The table below lists the formation energy, volume per atom and density of 11 crystals that contain titanium, all calculated with r2SCAN+SOC in the unnamed plane-wave code.

| crystal | formation energy (eV/atom) | volume per atom (Å³) | density (g/cm³) |
|---|---|---|---|
| Zr4Ti4Ag3Hg (I4mm) | -0.09 | 19.351 | 7.727 |
| Zr4Ti4ZnAg3 (I4mm) | -0.07 | 18.910 | 6.918 |
| TiTa (Cmmm) | 0.07 | 17.514 | 10.847 |
| Ti3Al2W (P4/mmm) | -0.33 | 16.087 | 6.562 |
| TiAl (P4/mmm) | -0.45 | 16.055 | 3.871 |
| Ti3AlC2 (P6_3/mmc) | -0.93 | 12.665 | 4.253 |
| ZrTi2C3 (Immm) | -0.98 | 11.168 | 5.526 |
| Ti3N2 (R-3m) | -1.68 | 11.148 | 5.113 |
| HfTi2C3 (Immm) | -1.03 | 10.956 | 7.838 |
| TiMoN2 (P6_3/mmc) | -1.08 | 9.805 | 7.275 |
| Ti3VC4 (I4/mmm) | -0.93 | 9.791 | 5.143 |

Of all the entries, Ti3VC4 shows the smallest volume per atom and Zr4Ti4Ag3Hg the largest, with values of 9.791 Å³ and 19.351 Å³ respectively. The formation energy and the volume per atom tend to rise together: most crystals with a higher formation energy also have a larger volume per atom. A case that does not fit is that of Ti3VC4 and Ti3N2. The formation energy is -0.93 eV/atom for Ti3VC4 and -1.68 eV/atom for Ti3N2, and the volume per atom is 9.791 Å³ and 11.148 Å³, so the crystal with the higher formation energy here has the smaller volume per atom. Grouping the table shows a difference in volume per atom: a mean of 11.145 Å³ for the 4 crystals that contain carbon, and 15.553 Å³ for the rest.